**Films that contain germanium: mean nearest-neighbour distance, ionisation energy and surface energy**

Using VASP with PBE, the mean nearest-neighbour distance, ionisation energy and surface energy were calculated for 17 films that contain germanium. The table shows the results.

```
crystal           crystal structure    film  mean nearest-neighbour distance (Å)  ionisation energy (eV)  surface energy (J/m²)
SiGeO4(110)                  C222_1   5.1 Å                                 1.67                     8.4                    0.6
TiGe2O6(001)                     C2   5.9 Å                                 1.71                     7.8                    1.4
Si3GeO8(010)                   Cmmm   9.1 Å                                 1.77                     7.6                    1.0
GeO2(001)                  P4_2/mnm   4.4 Å                                 1.80                     6.9                    2.1
ZnGeN2(11-20)                   R3m   4.8 Å                                 1.84                     5.6                    1.2
HfGeO4(001)                  I4_1/a   7.9 Å                                 1.85                     7.5                    0.9
MgGeN2(010)                  Pna2_1  13.3 Å                                 1.90                     5.5                    1.6
GeSnO4(100)                    Cmmm   9.8 Å                                 1.93                     7.7                    1.0
Si4GeC(010)                      Cm   5.4 Å                                 2.05                     5.0                    1.2
CoIrSiGe(100)                  P2_1   4.6 Å                                 2.31                     4.8                    1.4
ZnGeP2(110)                   I-42d   7.8 Å                                 2.32                     5.3                    0.7
RuGeS(100)                   Pmn2_1   5.9 Å                                 2.34                     4.6                    1.3
MgGeP2(110)                   I-42d   6.2 Å                                 2.35                     5.3                    0.7
TiPtGe(110)            half-Heusler   4.2 Å                                 2.48                     4.3                    1.7
GeSnTeS(11-20)                  R3m   8.3 Å                                 2.61                     4.8                    0.2
Mg4SiGe(11-20)                 R-3m   9.0 Å                                 2.71                     3.8                    0.8
Ge4SnTe4S(11-20)                R3m   8.4 Å                                 2.72                     4.8                    0.2
```

The ionisation energy ranges from 3.8 eV for Mg4SiGe(11-20) to 8.4 eV for SiGeO4(110). In most cases, a crystal with a higher ionisation energy has a smaller mean nearest-neighbour distance. GeSnO4(100) goes against this tendency. Its ionisation energy is higher than that of GeO2(001) (7.7 eV against 6.9 eV), yet its mean nearest-neighbour distance, 1.93 Å, is larger than the 1.80 Å of GeO2(001). Compare MgGeP2(110) and CoIrSiGe(100) as well. The ionisation energy of MgGeP2(110) (5.3 eV) is higher than that of CoIrSiGe(100) (4.8 eV), while the mean nearest-neighbour distance of MgGeP2(110) is larger, with 2.35 Å against 2.31 Å. The 6 crystals that contain oxygen have a mean ionisation energy of 7.7 eV. For the others, the mean is 4.9 eV.